### Table of change in volume per atom and substitution energy for phosphorus-doped crystals

Listed here are the change in volume per atom and substitution energy of 8 phosphorus-doped crystals. Each value was computed with LDA in the unnamed plane-wave code.

| crystal | crystal structure | defect | change in volume (%) | substitution energy (eV) |
|---|---|---|---|---|
| Co2B | I4/mcm | P-doped, cell of 24 atoms | 2.814 | -0.2 |
| NbSiC2 | P6_3mc | P-doped, cell of 32 atoms | 2.194 | 0.2 |
| SiSn | Cm | P-doped, cell of 32 atoms | -0.022 | 0.2 |
| TaCr3CN3 | P3m1 | P-doped, cell of 32 atoms | 3.110 | 0.6 |
| Si4GeSn3 | P-43m | P-doped, cell of 32 atoms | -0.414 | 0.6 |
| HgSe | R3m | P-doped, −1.2% biaxial strain in the (111) plane, cell of 32 atoms | -0.889 | 0.9 |
| Hf3Ti3N4O6 | Amm2 | P-doped, cell of 48 atoms | 1.287 | 6.6 |
| LaYO3 | P-3m1 | P-doped, cell of 30 atoms | 5.383 | 8.0 |

In this table, the change in volume per atom does not clearly track the substitution energy. The change in volume per atom is largest for P-doped LaYO3 (5.383 %) and smallest for P-doped HgSe (-0.889 %).